## Maximum gap near the Fermi level and change in volume per atom, point defects in crystals that contain arsenic

The table below holds maximum gap near the Fermi level and change in volume per atom for 7 point defects in crystals that contain arsenic. All values were calculated with PBEsol using GPAW.

```
crystal,crystal structure,defect,max. gap near the Fermi level (eV),change in volume (%)
AlAgAs2P2,C2,"Se-doped, cell of 24 atoms",0.435,0.18
Al3In2As3P2,R3m,"Si-doped, cell of 30 atoms",0.824,0.63
GaAs,I-4m2,"Cd-doped, −3% biaxial strain in the (001) plane, cell of 32 atoms",0.368,0.79
Al2SbAs,P-4m2,"P-doped, cell of 32 atoms",0.645,-0.71
Al2GaAs3,P3m1,"Mg-doped, cell of 24 atoms",1.100,1.13
CaMgAsI,Pmm2,"Ge-doped, cell of 32 atoms",0.515,0.04
AlAs,wurtzite,12.5% Ge,0.266,0.87
```

Mg-doped Al2GaAs3 has the largest change in volume per atom in the table, 1.13 %. P-doped Al2SbAs has the smallest, −0.71 %. The table gives no clear link between maximum gap near the Fermi level and change in volume per atom.